Below are 7 crystals of space group P4/nmm that contain oxygen with their minimum direct gap, lattice parameter a and density. All values are calculated: PBE+D3, run in CP2K 2026.2.

| crystal | minimum direct gap (eV) | a (Å) | density (g/cm³) |
|---|---|---|---|
| LiHO | 4.242 | 3.57 | 1.6 |
| MgSnO2 | 1.809 | 3.94 | 4.7 |
| SnO | 1.988 | 3.89 | 6.0 |
| CdSnO2 | 1.408 | 4.09 | 6.4 |
| LaCuSeO | 1.586 | 4.05 | 6.8 |
| Bi2S2O | 0.909 | 3.99 | 7.4 |
| PbO | 2.112 | 4.08 | 8.8 |

CdSnO2 has the largest lattice parameter a in the table, 4.09 Å. LiHO has the smallest, 3.57 Å. Crystals with a higher density mostly have a larger lattice parameter a too. One exception: Bi2S2O has a higher density than CdSnO2, 7.4 g/cm³ against 6.4 g/cm³, but its lattice parameter a is smaller, 3.99 Å against 4.09 Å.